**Computed values for crystals of space group P-43m that contain nitrogen: elastic constant C44, elastic constant C12 and lattice parameter a**

The table summarizes LDA results from CP2K 2026.2 for the elastic constant C44, elastic constant C12 and lattice parameter a of 7 crystals of space group P-43m that contain nitrogen.

| crystal | C44 (GPa) | C12 (GPa) | a (Å) |
|---|---|---|---|
| B4P3N | 221.4 | 94 | 4.2837 |
| TiAl3N4 | 131.3 | 160 | 4.3948 |
| Al4PN3 | 122.8 | 119 | 4.6142 |
| In3BN4 | 107.7 | 144 | 4.6072 |
| AlIn3N4 | 98.8 | 132 | 4.8000 |
| Ga4P3N | 76.6 | 77 | 5.1734 |
| Al4P3N | 76.1 | 78 | 5.1393 |

In this set the lattice parameter a and the elastic constant C44 pull in opposite directions: where the lattice parameter a is larger, the elastic constant C44 is mostly lower. Still, there are departures from the trend, such as Al4PN3 and In3BN4. Here Al4PN3 has the larger lattice parameter a, at 4.6142 Å against 4.6072 Å, while its elastic constant C44 is higher, at 122.8 GPa against 107.7 GPa. Among these crystals, Ga4P3N has the largest lattice parameter a at 5.1734 Å, while B4P3N has the smallest at 4.2837 Å.